# Table of band gap, mean nearest-neighbour distance, surface energy and work function for films with (11-20) faces

The table lists 18 films with (11-20) faces together with their band gap, mean nearest-neighbour distance, surface energy and work function, calculated with LDA in GPAW 26.7.0.

| crystal | crystal structure | film | band gap (eV) | mean nearest-neighbour distance (Å) | surface energy (J/m²) | work function (eV) |
|---|---|---|---|---|---|---|
| AlP(11-20) | NiAs type | 5.4 Å | 0.00 | 2.3830 | 1.279 | 5.59 |
| TaN(11-20) | WC type | 7.3 Å | 0.00 | 2.1158 | 3.627 | 4.64 |
| ZnPd(11-20) | R-3m | 7.1 Å | 0.00 | 2.5193 | 1.694 | 4.73 |
| TaNbC2(11-20) | R-3m | 7.8 Å | 0.00 | 2.1230 | 3.791 | 4.21 |
| Al3CoAu(11-20) | P3m1 | 6.1 Å | 0.00 | 2.4198 | 1.698 | 4.84 |
| TlPb(11-20) | R-3m | 8.6 Å | 0.00 | 3.2651 | 0.531 | 4.00 |
| V2CO(11-20) | R-3m | 4.4 Å | 0.00 | 1.9559 | 2.929 | 4.31 |
| ZrB2(11-20) | P6/mmm | 9.4 Å | 0.00 | 1.9885 | 4.019 | 4.17 |
| ScCoTeSe(11-20) | P3m1 | 5.5 Å | 0.00 | 2.4070 | 1.064 | 4.22 |
| NaTiAsCl(11-20) | R3m | 3.5 Å | 0.00 | 2.5368 | 0.506 | 3.69 |
| ZnCu(11-20) | R-3m | 7.8 Å | 0.00 | 2.4548 | 1.620 | 4.37 |
| Ag3Ge(11-20) | P-6m2 | 5.7 Å | 0.00 | 2.6864 | 1.028 | 4.68 |
| PtTe2(11-20) | CdI2 type | 8.1 Å | 0.00 | 2.5832 | 1.002 | 5.06 |
| MoP(11-20) | WC type | 6.4 Å | 0.00 | 2.3772 | 2.792 | 4.80 |
| GaBSbAs(11-20) | R3m | 5.7 Å | 0.00 | 2.1776 | 0.965 | 5.17 |
| BaSi2(11-20) | P6/mmm | 6.1 Å | 0.00 | 2.7179 | 0.684 | 3.47 |
| Y3C2Br(11-20) | P-3m1 | 3.6 Å | 0.00 | 2.2983 | 1.321 | 2.47 |
| HfTaC2(11-20) | R-3m | 9.5 Å | 0.00 | 2.1485 | 4.005 | 4.02 |

A higher surface energy goes, as a rule, with a smaller mean nearest-neighbour distance. A counterexample is provided by ZnPd(11-20) and GaBSbAs(11-20). The surface energy is 1.694 J/m² for ZnPd(11-20) and 0.965 J/m² for GaBSbAs(11-20), so that of ZnPd(11-20) is higher. The mean nearest-neighbour distance is 2.5193 Å for ZnPd(11-20) and 2.1776 Å for GaBSbAs(11-20), so that of ZnPd(11-20) is larger. The mean nearest-neighbour distance ranges from 1.9559 Å for V2CO(11-20) to 3.2651 Å for TlPb(11-20).